**Calculated Fermi velocities for crystals that contain zinc**

The table lists Fermi velocities for 11 crystals that contain zinc, calculated with revPBE in FLEUR MaX-R8.1. Structural relaxation was carried out in advance with PBEsol, and the values were calculated for those structures. The mean atomic mass depends only on the formula of a crystal and is therefore not part of the calculated results.

```
crystal,structure,mean atomic mass (u),mean Fermi velocity (×10⁵ m/s)
Ti2ZnPd,P4/mmm,66.88,2.7
YZn,CsCl type,77.14,2.9
TiZn2Pd,Heusler,71.26,3.1
MnZn,CsCl type,60.16,3.2
Zr2ZnPd,P4/mmm,88.56,3.5
LaZn,CsCl type,102.14,4.4
Zn2NiPt,Pmmm,96.13,8.1
ZnInGe,half-Heusler,84.28,9.3
ZnAu3,Cu3Au type,164.07,9.9
Zn2Au,antifluorite,109.24,11.4
ZnAu,CsCl type,131.18,15.3
```

In Fermi velocity, the table spans from Ti2ZnPd, at 2.7 ×10⁵ m/s, up to ZnAu, at 15.3 ×10⁵ m/s. As a rule, though not without exceptions, the Fermi velocity is higher for crystals whose mean atomic mass is higher. The comparison of YZn with MnZn runs against the tendency: the mean atomic mass of YZn is higher (77.14 u against 60.16 u), whereas its Fermi velocity is lower (2.9 ×10⁵ m/s against 3.2 ×10⁵ m/s).